Here we gather the calculated density of states near the Fermi level and net spin moment per atom of 13 films that contain iron. Every value was obtained with PBEsol using FLEUR.

| crystal | crystal structure | film | DOS within 0.2 eV of the Fermi level (states/eV per atom) | net moment per atom (μB) |
|---|---|---|---|---|
| Fe3Co(110) | P4/mmm | 4.0 Å | 1.010 | 2.4 |
| MnFe2Co(110) | P4/mmm | 7.8 Å | 1.265 | 2.1 |
| Fe6AuPt(111) | – | 8 Å, Au at the surface | 1.099 | 2.1 |
| MnFePt2(110) | – | 8 Å, Mn at the surface | 0.858 | 1.9 |
| MnFeNi2(110) | Pmmm | 8.1 Å | 1.236 | 1.7 |
| Fe3Sn(0001) | P6_3/mmc | 8.5 Å | 0.775 | 1.7 |
| FePt(101) | P4/mmm | 10.9 Å | 0.844 | 1.6 |
| AlFe2Rh(110) | – | 8 Å, Rh at the surface | 1.073 | 1.4 |
| FeNi2(001) | P2/m | 18.1 Å | 0.985 | 1.3 |
| Fe3Ni5Ru2(110) | – | 9 Å, Ru at the surface | 1.396 | 1.3 |
| Fe2Si(001) | I4/mmm | 8.8 Å | 1.008 | 1.0 |
| Fe5Ge3Pb2(10-10) | – | 7 Å, Pb at the surface | 0.891 | 0.9 |
| FeRu4(10-10) | – | 12 Å, Fe at the surface | 1.118 | 0.5 |

Comparing the density of states near the Fermi level with the net spin moment per atom across the table, we find no consistent pattern connecting them. A close similarity in density of states near the Fermi level does not guarantee one in net spin moment per atom. Fe6AuPt(111) (1.099 states/eV per atom) and FeRu4(10-10) (1.118 states/eV per atom) are a case in point, with a net spin moment per atom of 2.1 μB and 0.5 μB.